We calculated the formation energies of 9 crystals that contain germanium with MACE-MPA-0+D3(BJ) in MACE 0.3.16 and give the results in the table. Mean atomic masses are given for comparison. They follow from the formula and are not an output of the calculations.

```
crystal    structure  mean atomic mass (u)  formation energy (eV/atom)
Ge3N2O3         Cmcm                 36.74                      -1.028
Zn2GeSnO6         R3                 41.81                      -1.734
Si2GeCO8          P3                 22.40                      -2.138
Li8GeO6       P6_3cm                 14.94                      -2.139
Si2GeSnO8         Pm                 31.29                      -2.311
Si2GeSnO8         C2                 31.29                      -2.315
SiGeO4          Cmmm                 27.45                      -2.382
HfGeO4          Ima2                 52.52                      -2.538
TiGeO4          Cmmm                 30.75                      -2.545
```

The formation energies do not follow the mean atomic masses in any clear way in these data.